The table lists the volume per atom and density of 8 crystals of space group Cc, calculated with PET-MAD-S 1.6 in UPET 0.3.1. The mean atomic mass in the table was obtained directly from the formula and not from the calculations.

```
crystal  volume per atom (Å³)  mean atomic mass (u)  density (g/cm³)
RbAlPBr                32.212                 55.83            2.878
Ga2S3                  21.903                 47.13            3.573
Ga2O3                  13.254                 37.49            4.697
Ga2Se3                 25.207                 75.27            4.958
GaAgSeS                23.090                 72.16            5.189
AlGa2N3                11.053                 34.74            5.220
In2Se3                 29.459                 93.31            5.260
Ga2Te3                 31.867                104.45            5.443
```

Across the table, the volume per atom and the mean atomic mass mostly increased together. One deviation concerned RbAlPBr and Ga2Se3. Although RbAlPBr had the larger volume per atom, with 32.212 Å³ against 25.207 Å³, its mean atomic mass (55.83 u) was lower than that of Ga2Se3 (75.27 u).